Calculations with PBE in VASP supplied the mean nearest-neighbour distance and band gap of the 17 crystals that contain tellurium shown in the table.

```
crystal       structure  mean nearest-neighbour distance (Å)  band gap (eV)
Sn3Te2Se          P-3m1                                3.123           0.00
Y2GeTe4           I-4m2                                3.045           0.57
CsRbTeBr6         F-43m                                3.011           2.11
AgTe          NiAs type                                2.945           0.00
BaZrAg2Te4         Cmm2                                2.848           1.30
TiTe2         CdI2 type                                2.780           0.00
ZrGeTe4          Cmc2_1                                2.763           0.41
Mn5PbTe5Se         P3m1                                2.733           0.00
La4Te3N2           Pnnm                                2.703           0.71
LiGaTe2           I-42d                                2.690           1.59
Ga7Te10             R32                                2.636           0.87
La2TeO2          I4/mmm                                2.632           2.04
Mg4ZnTe3S2          R3m                                2.588           1.30
Cd4Ni2Te3Se3         Pm                                2.582           0.00
Ta4GaTe4Se4       F-43m                                2.582           0.00
Gd2TeO2          I4/mmm                                2.525           1.09
Cu2Te              C2/c                                2.510           0.34
```

The table shows no clear relation between the mean nearest-neighbour distance and the band gap. PBE typically underestimates band gaps relative to measurement.